# Calculated values of formation energy and minimum optical phonon frequency for crystals that contain gallium

Using UPET 0.3.1 with PET-OMAD-S, I obtained the formation energy and minimum optical phonon frequency of 18 crystals that contain gallium, listed in the table below.

| crystal | structure | formation energy (eV/atom) | min. optical phonon at Γ (cm⁻¹) |
|---|---|---|---|
| Ga3InSbP3 | Pmm2 | -0.2449 | 48.62 |
| ScAl2GaN4 | P-42m | -1.2578 | 201.62 |
| GaIn4Sb3As2 | R3m | -0.1140 | 25.97 |
| Ga2In3N5 | R3m | -0.1797 | 54.77 |
| Ga2InP3 | Cc | -0.3258 | 58.84 |
| Sc2GaInN4 | P3m1 | -0.9987 | 69.14 |
| AlGa3Sb4 | R3m | -0.1216 | 36.11 |
| Ta3Ga2 | P4/mbm | -0.3279 | 77.15 |
| GaIn3Bi2As2 | R3m | -0.0448 | 22.50 |
| Ga2CS | P3m1 | -0.0632 | 104.33 |
| AlGa3InAs5 | Cm | -0.3020 | 47.44 |
| GaInS3 | C2/m | -0.6267 | -63.43 |
| NaGaTeSe | P4/mmm | -0.3277 | -102.08 |
| Ga2In4AsP5 | Pm | -0.2463 | 46.08 |
| GaCuRu | I4mm | -0.0266 | 190.54 |
| GaAlP2 | I-42d | -0.4822 | 105.75 |
| Ga3In3Sb5N | Cm | -0.0125 | 29.04 |
| Al3Ga2Sb3As2 | Cm | -0.1985 | 49.82 |

- The lowest minimum optical phonon frequency in this set is that of NaGaTeSe (-102.08 cm⁻¹), and the highest is that of ScAl2GaN4 (201.62 cm⁻¹).
- Within this set, the formation energy and the minimum optical phonon frequency vary without any evident connection.
- For Ta3Ga2 and NaGaTeSe I obtain nearly equal formation energies (-0.3279 eV/atom and -0.3277 eV/atom) but distinctly different minimum optical phonon frequencies, namely 77.15 cm⁻¹ and -102.08 cm⁻¹.

Where the table shows a negative phonon frequency, the mode is imaginary. The structure in question is therefore not stable in the form I computed.